The volume per atom, Poisson's ratio and shear modulus of crystals of space group Fm-3m that contain antimony as calculated

Using UPET 0.3.1 with PET-OMat-S, the volume per atom, Poisson's ratio and shear modulus were calculated for 9 crystals of space group Fm-3m that contain antimony, and the table below presents them side by side.

```
crystal	volume per atom (Å³)	Poisson's ratio	shear modulus (GPa)
Ni7Sb	11.832	0.3342	66
Sr2GaSbO6	12.719	0.2539	86
Sr2VSbO6	13.035	0.3124	65
Ir7Sb	15.139	0.2797	154
Pd7Sb	15.894	0.3829	38
Pt7Sb	16.240	0.4262	32
Ca6BiSbN2	23.471	0.1610	48
BiSb3	28.513	0.4211	9
Cs2AgSbBr6	36.816	0.3513	7
```

A general trend links the two properties, in that a higher shear modulus usually comes with a lower Poisson's ratio. Ni7Sb and Ca6BiSbN2 run against this tendency. Ni7Sb has the higher shear modulus (66 GPa against 48 GPa), while its Poisson's ratio of 0.3342 is higher than the 0.1610 of Ca6BiSbN2. Along Ni7Sb 0.3342, Pd7Sb 0.3829, Pt7Sb 0.4262, where only one element changes down its group, the Poisson's ratio increases from each crystal to the next. Pt7Sb stands out with a Poisson's ratio of 0.4262, the highest in the table, while the Poisson's ratio of Ca6BiSbN2, at 0.1610, is the lowest.